# Films with (111) faces: work function, mean nearest-neighbour distance and surface energy

The data set covers 8 films with (111) faces. For each crystal it gives work function, mean nearest-neighbour distance and surface energy, calculated with r2SCAN using the unnamed plane-wave code.

```
crystal     crystal structure    film  work function (eV)  mean nearest-neighbour distance (Å)  surface energy (J/m²)
HfRh3(111)         Cu3Au type   6.7 Å                 4.7                                 2.71                  2.364
Th3Y(111)          Cu3Au type   8.6 Å                 3.7                                 3.49                  1.048
NiSi2(111)           fluorite   9.3 Å                 4.6                                 2.30                  1.128
Ac3La(111)         Cu3Au type   9.4 Å                 3.0                                 3.87                  0.646
PdTe2(111)               Pa-3   7.6 Å                 4.9                                 2.66                  0.473
Cu3Au(111)         Cu3Au type   6.4 Å                 5.0                                 2.58                  1.346
Ir(111)                   fcc   8.8 Å                 5.5                                 2.68                  2.436
CeAl3(111)         Cu3Au type  19.9 Å                 3.4                                 2.96                  1.215
```

The mean nearest-neighbour distance ranges from 2.30 Å for NiSi2(111) to 3.87 Å for Ac3La(111). The mean nearest-neighbour distances mostly run against the work functions. A crystal with a larger work function usually has a smaller mean nearest-neighbour distance. Ir(111) and NiSi2(111) run against this tendency. The work function of Ir(111) is larger, at 5.5 eV against 4.6 eV. Yet its mean nearest-neighbour distance is larger, at 2.68 Å against 2.30 Å.